Computed net spin moment per atom and lattice parameter a of crystals of space group Fd-3m that contain boron

We consider 8 crystals of space group Fd-3m that contain boron. Their net spin moment per atom and lattice parameter a were computed in VASP 6.6.1 at the PBE level and are listed below. One column differs in kind. The mean atomic mass follows from the formula and is not a calculated result.

\begin{tabular}{lrrr}
\hline
crystal & net moment per atom (μB) & mean atomic mass (u) & a (Å) \\
\hline
Mg2Ni4Ag6B & 0.0 & 72 & 11.65 \\
Ta3Al2NiB & 0.0 & 95 & 11.74 \\
Fe3Mo3B & 0.0 & 67 & 11.12 \\
Ta4Co2B & 0.2 & 122 & 11.76 \\
Nb4Co2B & 0.2 & 71 & 11.81 \\
V4Co2B & 0.2 & 47 & 10.98 \\
NbV3Ni2B & 0.3 & 53 & 11.28 \\
Cr2FeMo3B & 0.3 & 65 & 11.25 \\
\hline
\end{tabular}

On the whole, the mean atomic mass is higher where the lattice parameter a is larger. This is a tendency, not a law. Not every pair follows this. Nb4Co2B has a lattice parameter a of 11.81 Å, and Ta3Al2NiB one of 11.74 Å. The mean atomic mass of Nb4Co2B is lower, however, at 71 u compared with 95 u. The lattice parameter a reaches its maximum for Nb4Co2B and its minimum for V4Co2B. The two values are 11.81 Å and 10.98 Å.